How films that contain palladium compare in net spin moment per atom, surface energy and work function

For 11 films that contain palladium, the net spin moment per atom, surface energy and work function were calculated with PBE in SIESTA 5.4.2, and the table gathers the results.

| crystal | crystal structure | film | net moment per atom (μB) | surface energy (J/m²) | work function (eV) |
|---|---|---|---|---|---|
| FePd3(100) | Pmmn | 6.7 Å | 1.041 | 1.561 | 4.9 |
| FeCoPd2(110) | Pmmm | 6.6 Å | 1.443 | 1.722 | 4.7 |
| CoNiPd(11-20) | P3m1 | 5.3 Å | 0.990 | 1.994 | 4.3 |
| NiPd(100) | C2/m | 4.3 Å | 0.564 | 1.718 | 4.9 |
| Fe2CoPd(110) | P4/mmm | 7.8 Å | 2.008 | 2.208 | 4.3 |
| Ni2PdPt(110) | Pmmm | 4.3 Å | 0.603 | 1.862 | 5.1 |
| Ni4Pd(10-11) | R-3m | 8.9 Å | 0.626 | 2.114 | 4.6 |
| CoPd(10-10) | R-3m | 6.2 Å | 1.129 | 1.766 | 4.7 |
| Fe3Co2Pd(100) | Cmmm | 4.0 Å | 2.197 | 2.186 | 4.3 |
| MnCo2Pd(110) | P4mm | 7.8 Å | 1.945 | 2.055 | 4.2 |
| Fe2PdPt(110) | P4/mmm | 5.8 Å | 1.760 | 2.147 | 4.5 |

In most rows, surface energy and work function pull in opposite directions: a higher surface energy usually comes with a smaller work function. Fe2CoPd(110) and MnCo2Pd(110) do not fit the pattern. The surface energy of Fe2CoPd(110), 2.208 J/m², is higher than that of MnCo2Pd(110), 2.055 J/m², but its work function is larger: 4.3 eV versus 4.2 eV.

Splitting the table helps: the 6 entries that contain cobalt average 4.4 eV in work function, the remaining ones 4.8 eV. At the top stands Ni2PdPt(110), whose work function of 5.1 eV is the largest in the table. At the other end lies MnCo2Pd(110), at 4.2 eV.